**Minimum direct gap and electron affinity of sheets that contain sulfur, calculated values**

For 8 sheets that contain sulfur, we calculated the minimum direct gap and electron affinity with LDA, using SIESTA. The results are given below. All structures used here were relaxed beforehand with r2SCAN+D3(BJ).

| crystal | form | minimum direct gap (eV) | electron affinity (eV) |
|---|---|---|---|
| TiZnAs2S8 | single layer | 0.333 | 5.531 |
| Zr2PtSnS8 | 2 layers | 0.971 | 5.645 |
| ZrHfS4 | 3 layers | 0.979 | 5.580 |
| Sb2S3 | 2 layers | 1.276 | 4.490 |
| Pt2Se3S | single layer | 1.468 | 4.726 |
| ZrS2 | 3 layers | 1.504 | 5.511 |
| Pt2Sn3S10 | single layer | 1.612 | 4.982 |
| WSeS | 2 layers | 1.697 | 3.995 |

Of the crystals in the table, Zr2PtSnS8 has the largest electron affinity (5.645 eV) and WSeS the smallest electron affinity (3.995 eV). The electron affinity mostly decreases as the minimum direct gap increases. The trend does not hold for ZrS2 and Sb2S3. Although the minimum direct gap of ZrS2 is larger (1.504 eV compared with 1.276 eV), its electron affinity is larger, at 5.511 eV against 4.490 eV.